## Results for films that contain germanium: band gap, ionisation energy and electron affinity

Calculations with HSEsol in VASP were made for 10 films that contain germanium, and the band gap, ionisation energy and electron affinity obtained from them are listed below. The crystal structures had been relaxed beforehand with PBE.

```
crystal,crystal structure,film,band gap (eV),ionisation energy (eV),electron affinity (eV)
Ge5Sn(001),C2/m,"10.7 Å, H-capped",1.083,5.00,3.915
Ge6Sb2N4O3(110),–,"9 Å, Sb at the surface",0.877,5.33,4.450
Ge2SnTeSe2(11-20),P3m1,4.1 Å,1.533,5.39,3.861
SiGeSn(010),Cm,"4.2 Å, H-capped",2.558,5.46,2.904
Ge6P2N4O3(110),–,"9 Å, P at the surface",1.208,6.12,4.907
Li4SiGeS6(010),Cm,17.7 Å,3.411,6.73,3.322
ZrGeO4(100),I-4m2,5.8 Å,4.082,7.61,3.524
Ge2N2O(110),–,"9 Å, N at the surface",2.935,7.76,4.827
MgGeO3(001),C2/c,10.3 Å,3.749,7.92,4.171
SiGeO4(100),Cmmm,15.3 Å,4.333,9.34,5.011
```

Crystals with a higher ionisation energy tended to have a larger band gap as well. An exception was found in Ge6Sb2N4O3(110) and Ge5Sn(001). Although the ionisation energy was higher for Ge6Sb2N4O3(110) (5.33 eV) than for Ge5Sn(001) (5.00 eV), the band gap of Ge6Sb2N4O3(110) was smaller: 0.877 eV against 1.083 eV. The mean ionisation energy was 5.28 eV for the 3 crystals that contain tin and 7.26 eV for the others.